# Calculated net spin moments per atom for crystals of space group I4/mmm

Listed here are 13 crystals of space group I4/mmm with their net spin moments per atom, as calculated with PBE in GPAW. The column of mean atomic mass needs no calculation, since the formula fixes it.

```
crystal,mean atomic mass (u),net moment per atom (μB)
Sc2VS4Cl2,38,0.11
Sc2MnS4Cl2,38,0.33
Sr2RuO4,49,0.05
Ga2Fe9Si,56,1.49
ScMn5Sn2C2,58,1.37
CaCo2As2,62,0.26
MnNi2Pd,70,1.24
SrCo2As2,71,0.20
ZnFeRuGe,74,0.37
BaCo2As2,81,0.21
K2ReI4Cl2,94,0.33
In2Co,96,0.25
CaMn2Pb2,113,1.45
```

The net spin moment per atom does not follow the mean atomic mass in any clear way here.